# Band gap, effective electron mass and formation energy computed for crystals that contain fluorine

For 12 crystals that contain fluorine, the table gives the band gap, effective electron mass and formation energy as calculated in VASP at the PBEsol level. Unlike the other columns, the mean atomic mass is fixed by the formula alone.

| crystal | structure | band gap (eV) | electron mass (mₑ) | mean atomic mass (u) | formation energy (eV/atom) |
|---|---|---|---|---|---|
| BaSr3F8 | Pm-3m | 6.54 | 0.51 | 46.0 | −3.94 |
| RbNa3F4 | Pm-3m | 4.68 | 0.55 | 28.8 | −2.57 |
| AlGa3F12 | Im-3m | 4.48 | 0.44 | 29.0 | −2.84 |
| CaPb3F8 | Pm-3m | 4.43 | 2.34 | 67.8 | −2.75 |
| Rb4IF3 | Pm-3m | 4.27 | 0.47 | 65.7 | −2.16 |
| K2PbF4 | I4/mmm | 3.32 | 1.04 | 51.6 | −2.48 |
| KAlAgF5 | Pmmm | 3.07 | 0.65 | 33.6 | −2.72 |
| K2SnF4 | I4/mmm | 2.17 | 0.93 | 39.0 | −2.47 |
| Ca2CdSe2F2 | P-4m2 | 1.95 | 0.26 | 55.5 | −2.40 |
| Ba2Zr2N3F3 | P-4m2 | 1.66 | 0.50 | 55.6 | −2.34 |
| Na8Tl2Br2ClF7 | Pm | 0.73 | 0.73 | 46.0 | −2.13 |
| Ca2PF | P-3m1 | 0.42 | 0.21 | 32.5 | −1.87 |

The band gap ranges from 0.42 eV for Ca2PF to 6.54 eV for BaSr3F8. Crystals with a larger band gap mostly have a lower formation energy. The tendency does not hold for Rb4IF3 and K2SnF4. Although Rb4IF3 has a larger band gap (4.27 eV against 2.17 eV), its formation energy of −2.16 eV/atom is higher than the −2.47 eV/atom of K2SnF4.

Keep in mind that such calculations do not show whether a crystal can be made. Some of the crystals listed exist only on paper.